We calculated the densities of states near the Fermi level of 6 crystals of space group P3m1 with rSCAN as implemented in GPAW, and the values are collected in the table. The geometries used here were taken from earlier relaxations with LDA. Unlike the other columns, the mean atomic mass was derived from the chemical formula rather than from the calculations.

| crystal | mean atomic mass (u) | DOS within 0.2 eV of the Fermi level (states/eV per atom) |
|---|---|---|
| TiTa3C4 | 80 | 0.456 |
| SiGe2Sn | 73 | 0.025 |
| TaNbCr2Al2C2 | 57 | 0.474 |
| HfNbCr2Al2C2 | 57 | 0.466 |
| TiMo3C4 | 48 | 0.465 |
| NbCr2Al2MoC2 | 46 | 0.534 |

Of the crystals in the table, NbCr2Al2MoC2 had the highest density of states near the Fermi level (0.534 states/eV per atom) and SiGe2Sn the lowest density of states near the Fermi level (0.025 states/eV per atom). Crystals with a higher density of states near the Fermi level generally had a lower mean atomic mass, although the trend was not strict.

For TaNbCr2Al2C2 and TiMo3C4, the relation was reversed: TaNbCr2Al2C2 had the higher density of states near the Fermi level (0.474 states/eV per atom, compared with 0.465 states/eV per atom), yet its mean atomic mass (57 u) was higher than that of TiMo3C4 (48 u). With 0.456 states/eV per atom and 0.465 states/eV per atom, TiTa3C4 and TiMo3C4 hardly differed in density of states near the Fermi level. Their mean atomic mass, however, was 80 u and 48 u.